# Band gaps of crystals that contain tantalum

The following table contains calculated band gaps for 8 crystals that contain tantalum. The calculations used LDA as implemented in VASP. The crystal structures were relaxed beforehand with r2SCAN+rVV10, a different method from the one used for these values. The mean atomic mass given in the table derives from the formula alone.

```
crystal           mean atomic mass (u)  band gap (eV)
Sr2TaBiO6 (Pmm2)                  66.1          1.686
TaSn2BiO6 (Pmm2)                  72.3          1.496
Ca2TaBiO6 (Pmm2)                  56.6          1.468
TaPb2BiO6 (Pmm2)                  90.0          1.238
TaMoSe4 (Cm)                      98.8          0.000
Ta2Mo2Te7Se (Pm)                 127.2          0.000
TaSnPbC (R3m)                    129.7          0.000
Ti2TaSe6 (C2/m)                   83.4          0.000
```

Crystals with a higher mean atomic mass generally have a smaller band gap. Contrary to this tendency, the band gap of Sr2TaBiO6 (1.686 eV) is larger than that of Ca2TaBiO6 (1.468 eV), even though the mean atomic mass of Sr2TaBiO6 (66.1 u) is higher than that of Ca2TaBiO6 (56.6 u).